**Calculated elastic constant C44, elastic constant C33 and formation energy for crystals of space group P31m that contain oxygen**

Here I have collected elastic constant C44, elastic constant C33 and formation energy for 10 crystals of space group P31m that contain oxygen. All values were calculated with MACE-MPA-0, using MACE.

```
crystal     C44 (GPa)  C33 (GPa)  formation energy (eV/atom)
CaZn5O6          31.2     155.20                       -1.80
MgZn5O6          36.2     194.88                       -1.77
MgZn2Cd3O6       21.2     179.68                       -1.52
Zn5CuO6          29.3     184.91                       -1.37
Na2SO            12.3      90.43                       -1.12
Na2SeO            2.7      74.07                       -1.06
Na2TeO            4.2      62.23                       -1.05
Cd5CuO6          15.9     109.65                       -1.01
Zn6Te5O          17.4     100.86                       -0.61
Li4CS6O          17.7      65.56                       -0.47
```

There is a tendency for the formation energy to go down as the elastic constant C33 goes up, with some exceptions. For Zn5CuO6 and CaZn5O6 the order is different: Zn5CuO6 has the higher elastic constant C33 (184.91 GPa versus 155.20 GPa), while its formation energy (-1.37 eV/atom) is higher than that of CaZn5O6 (-1.80 eV/atom). The same kind of departure appears for Cd5CuO6 and Na2SO. Here Cd5CuO6 reaches a higher elastic constant C33, 109.65 GPa as opposed to 90.43 GPa, and still its formation energy is higher, at -1.01 eV/atom compared with -1.12 eV/atom for Na2SO. For Na2SO -1.12 eV/atom, Na2SeO -1.06 eV/atom, Na2TeO -1.05 eV/atom, only one element changes, moving down a group, and the formation energy rises throughout.